The table below lists the minimum optical phonon frequency, Debye temperature and longitudinal speed of sound of 13 crystals that contain hafnium, calculated with SevenNet-l3i5+D3(BJ) in SevenNet 0.13.0.

```
crystal,structure,min. optical phonon at Γ (cm⁻¹),elastic Debye temperature (K),longitudinal speed of sound (km/s)
ZrHf2Si3O12,P1,33,249.3,3.784
BaNaHfNbO6,F-43m,-51,537.0,6.865
Ba3HfTi2O9,Amm2,81,481.9,5.956
Zr4HfO10,I4/mmm,68,547.3,7.219
Hf2NiPtGe2,P-4m2,88,255.7,4.392
Hf2SiSnO8,I-4m2,70,449.2,6.357
Hf2GeSnO8,Immm,67,506.7,6.479
HfTiPb2O6,Fm-3m,-126,406.7,5.466
HfZn4SiO8,I-4,76,326.4,5.227
HfZn2GeO6,R3,86,510.7,6.469
Mg2HfTiO6,R3,161,552.7,6.768
Ba2HfTiSe6,Fm-3m,-59,225.3,4.041
HfSi4GeN8,Pm,59,474.7,7.223
```

The longitudinal speed of sound and the Debye temperature broadly rise together. Crystals with a higher longitudinal speed of sound mostly also have a higher Debye temperature. An exception is HfSi4GeN8: its longitudinal speed of sound (7.223 km/s) is higher than that of HfZn2GeO6 (6.469 km/s), yet its Debye temperature (474.7 K) is lower than that of HfZn2GeO6 (510.7 K).

Please keep in mind that imaginary phonon frequencies are listed here as negative numbers. Where such a value appears, the structure is not stable in this form.